This table covers 14 films with (10-10) faces. Listed are surface energy and mean nearest-neighbour distance, calculated at the PET-OMat-S+D3(BJ) level with UPET.

| crystal | crystal structure | film | surface energy (J/m²) | mean nearest-neighbour distance (Å) |
|---|---|---|---|---|
| GaAs(10-10) | wurtzite | 3.5 Å | 0.6 | 2.42 |
| NaLaTe2(10-10) | R-3m | 4.0 Å | 0.7 | 3.02 |
| ZnTe(10-10) | P6_3mc | 7.4 Å | 0.5 | 2.57 |
| CdHgS2(10-10) | P6_3mc | 7.2 Å | 0.5 | 2.46 |
| Zn2SeS(10-10) | P6_3mc | 10.3 Å | 0.7 | 2.32 |
| CdSe(10-10) | wurtzite | 11.2 Å | 0.4 | 2.61 |
| Mg3Se2S(10-10) | P-3m1 | 13.1 Å | 1.4 | 2.53 |
| Al6SbAs5(10-10) | P31m | 18.3 Å | 0.9 | 2.46 |
| Mg2Zn3SnSe3S3(10-10) | P31m | 12.1 Å | 0.4 | 2.42 |
| AlInSe3(10-10) | R32 | 5.9 Å | 0.4 | 2.42 |
| CdTe(10-10) | wurtzite | 7.9 Å | 0.3 | 2.78 |
| HfSiC2(10-10) | P6_3mc | 8.8 Å | 1.8 | 1.93 |
| Ga3As2P(10-10) | P6_3mc | 3.4 Å | 0.6 | 2.37 |
| Sr3P2(10-10) | P-3m1 | 8.8 Å | 1.1 | 2.92 |

Values of surface energy range from 0.3 J/m² for CdTe(10-10) to 1.8 J/m² for HfSiC2(10-10). Surface energy does not follow mean nearest-neighbour distance in any clear way across this table. The mean nearest-neighbour distance of ZnTe(10-10) is 2.57 Å, close to 2.53 Å for Mg3Se2S(10-10). Their surface energy values, 0.5 J/m² and 1.4 J/m², are clearly apart. The 3 entries that contain cadmium have an average surface energy of 0.4 J/m², compared with 0.8 J/m² for all other entries.